### Minimum direct gaps of crystals of space group C2/m

Below you find the minimum direct gaps of 14 crystals of space group C2/m. None of these values were measured. They were calculated with LDA in CP2K 2026.2. All structures had been relaxed in advance. That relaxation used PBE, a different method. One column is different from the others. The mean atomic mass comes from the formula, not from the calculations.

| crystal | minimum direct gap (eV) | mean atomic mass (u) |
|---|---|---|
| Sc4AlInN6 | 1.04 | 33.81 |
| LaScO3 | 3.79 | 46.37 |
| Ga2O3 | 1.80 | 37.49 |
| YGa3N4 | 1.04 | 44.26 |
| AlGaS3 | 1.01 | 38.58 |
| Sc4GaN5 | 1.19 | 31.96 |
| MgGeO3 | 1.98 | 28.99 |
| Na2AgBi3S6 | 1.20 | 81.10 |
| Si4Ge | 0.90 | 36.99 |
| V2Zn2O7 | 2.41 | 31.33 |
| TiSi3O8 | 1.55 | 21.68 |
| Si | 0.48 | 28.09 |
| Sc5InN6 | 0.89 | 35.30 |
| Al2O3 | 4.52 | 20.39 |

The mean atomic mass does not rise or fall in any clear way with the minimum direct gap. For these crystals, the two seem unrelated. A similar minimum direct gap does not mean a similar mean atomic mass. Sc4GaN5 has 1.19 eV and Na2AgBi3S6 has 1.20 eV. Yet their mean atomic mass values are 31.96 u and 81.10 u. Which crystal has the largest minimum direct gap? The answer is Al2O3, with 4.52 eV. The smallest minimum direct gap is found for Si, with 0.48 eV.